Listed here are 13 crystals of space group Fmm2 that contain selenium with their formation energy and lattice parameter a. The values come from calculations with PET-OMAD-S, run in UPET. The column of mean atomic masses is taken from the formulas and not from the calculations.

```
crystal       formation energy (eV/atom)  mean atomic mass (u)  a (Å)
Si2Se3S                           0.1082                 54.19  6.333
Ge2Se3S                          −0.0593                 69.04  6.835
Zn2Cd2TeSeS2                     −0.5775                 78.28  8.118
Mg2Zn2Te3Se                      −0.6719                 80.14  8.607
Ga2In2TeSe3                      −0.4095                 91.70  6.376
Mg2Cd2Te3Se                      −0.6638                 91.90  8.984
Sn2Pb2SeS3                       −0.4968                103.37  8.269
Ga2In2Te3Se                      −0.3108                103.86  6.578
Ga2Tl2TeSe2S                     −0.4849                108.23  6.407
Pb2Se3S                          −0.3135                113.90  7.656
Mg2Hg2Te3Se                      −0.5194                113.95  9.036
Mg2Pb2Te3Se                      −0.4978                115.60  9.111
Pb8Te7Se                         −0.3534                164.36  8.911
```

- Mg2Pb2Te3Se shows the largest lattice parameter a in the table (9.111 Å), while Si2Se3S shows the smallest (6.333 Å).
- In most cases, a crystal whose lattice parameter a is larger has a lower formation energy.
- Against the trend, Mg2Pb2Te3Se combines a larger lattice parameter a than Mg2Zn2Te3Se (9.111 Å versus 8.607 Å) with a higher formation energy (−0.4978 eV/atom versus −0.6719 eV/atom).
- Si2Se3S and Ga2In2TeSe3 have nearly the same lattice parameter a, 6.333 Å and 6.376 Å, but clearly different formation energies, 0.1082 eV/atom and −0.4095 eV/atom.